The table lists minimum optical phonon frequency and Debye temperature for 12 crystals that contain tellurium. I calculated every value with r2SCAN, running the unnamed code.

```
crystal,structure,min. optical phonon at Γ (cm⁻¹),elastic Debye temperature (K)
MnGaInTe4,I-4,52.34,177.44
Sc2Ag2TeSe3,Fmm2,25.78,143.42
ZnTe2O5,Pbcn,38.23,323.15
ZnCu2GeTe4,I-42m,55.30,231.77
CdHgTeS,P-4m2,11.88,146.50
MgZnCdTe3,P3m1,29.25,188.57
Mg2TeSe,R3m,50.18,225.18
CdHg2Te2Se,P3m1,18.78,144.42
ZrGeTe,P4/nmm,67.99,261.30
InAuTe2,I-42d,15.76,157.69
Ba2MgTeO6,Fm-3m,127.06,488.69
LiBiTe2,R-3m,41.17,181.36
```

Where the minimum optical phonon frequency is higher, the Debye temperature tends to be higher too. Compare MnGaInTe4 with ZnTe2O5. The minimum optical phonon frequency of MnGaInTe4 is higher (52.34 cm⁻¹ against 38.23 cm⁻¹), and still its Debye temperature of 177.44 K is lower than that of ZnTe2O5, which is 323.15 K. Averaged over the 3 crystals that contain magnesium, the Debye temperature comes to 300.81 K. For the rest it is 196.34 K. Looking at Debye temperature, Ba2MgTeO6 comes out highest at 488.69 K and Sc2Ag2TeSe3 lowest at 143.42 K.